### Poisson's ratio, elastic constant C12 and volume per atom of crystals of three elements

This table summarizes calculated values of Poisson's ratio, elastic constant C12 and volume per atom for 14 crystals of three elements. Each value comes from PBEsol, as implemented in VASP 6.6.1.

```
crystal,structure,Poisson's ratio,C12 (GPa),volume per atom (Å³)
CsCaBr3,cubic perovskite,0.2742,8.4,36.003
Cd3Te2Se,I-4m2,0.3567,27.8,32.138
Rb2PtCl6,Fm-3m,0.2602,9.6,26.824
Ca2AsCl,R-3m,0.2562,24.7,25.778
K3Cu3As2,R-3m,0.2940,13.9,23.794
CaMoS4,I4_1/a,0.3664,34.8,23.118
LiGaSe2,I-42d,0.3084,25.6,23.044
InBP2,R3m,0.2875,48.2,17.864
RuWSi,half-Heusler,0.3426,203.0,16.044
ScNiAs,half-Heusler,0.2580,82.6,15.928
Ta2AlCu,P4/mmm,0.3261,101.7,15.471
Sr2WO4,I4/mmm,0.3023,66.7,13.951
InCu4Ag,F-43m,0.3518,109.4,13.874
CaHF,P4/nmm,0.2527,48.7,13.166
```

Crystals with a larger volume per atom tend to have a lower elastic constant C12. Not every pair follows this pattern. Although RuWSi has a larger volume per atom than CaHF, 16.044 Å³ versus 13.166 Å³, its elastic constant C12 of 203.0 GPa is higher than that of CaHF, which is 48.7 GPa. A similar volume per atom does not guarantee a similar elastic constant C12. For RuWSi and ScNiAs, the volumes per atom are 16.044 Å³ and 15.928 Å³, while the elastic constants C12 are 203.0 GPa and 82.6 GPa. At one end of the range stands CsCaBr3, with a volume per atom of 36.003 Å³, and at the other CaHF, with 13.166 Å³.